Using SCAN as implemented in GPAW, the minimum direct gaps were calculated for 7 crystals that contain tellurium. The results are shown below. The crystal structures used here had been relaxed beforehand with PBEsol. Keep in mind that the mean atomic mass needs no calculation of this kind, since the formula alone fixes it.

| crystal | structure | mean atomic mass (u) | minimum direct gap (eV) |
|---|---|---|---|
| Pb2TeSe | P-4m2 | 155.24 | 0.783 |
| CdHg2Te3 | C2 | 149.40 | 0.705 |
| HgZnTe2 | P-4m2 | 130.29 | 0.268 |
| Al2HgTe4 | I-4 | 109.28 | 1.445 |
| ZnCd3Te2Se2 | Pm | 101.97 | 0.814 |
| MgZn2Te3 | I-4m2 | 89.64 | 1.927 |
| Zn2TeSe | P-4m2 | 84.33 | 1.389 |

If we order the crystals by mean atomic mass, the minimum direct gap mostly falls along the list. A case that runs against it is Pb2TeSe, whose mean atomic mass of 155.24 u exceeds the 130.29 u of HgZnTe2, while its minimum direct gap of 0.783 eV is larger than the value for HgZnTe2, 0.268 eV.